## Computed band gaps for crystals of space group P-43m

Table 1 lists the band gaps of 9 crystals of space group P-43m, calculated at the LDA level with FLEUR. Structural relaxation had been carried out beforehand with PBE. Only the mean atomic mass is derived from the formula, not from the calculations.

```
crystal,band gap (eV),mean atomic mass (u)
SiC7,2.60,14.02
Ge5C3,0.00,49.90
Co3Ni5Mo4Sn4,0.00,83.06
SnC7,1.40,25.35
Si4Ge3C,0.00,42.78
GeC7,2.37,19.59
Cd4Te3Se,0.22,113.93
Cd3HgTe4,0.00,131.03
Si5Ge3,0.43,44.79
```

The band gap drops steadily down the group: SiC7 2.60 eV, GeC7 2.37 eV, SnC7 1.40 eV. A larger band gap mostly goes together with a lower mean atomic mass.

Exceptions do occur. Cd4Te3Se has a larger band gap than Si4Ge3C (0.22 eV against 0.00 eV), yet its mean atomic mass is higher (113.93 u against 42.78 u). Averaged over the 5 crystals that contain carbon, the band gap is 1.27 eV. The remaining ones average 0.16 eV.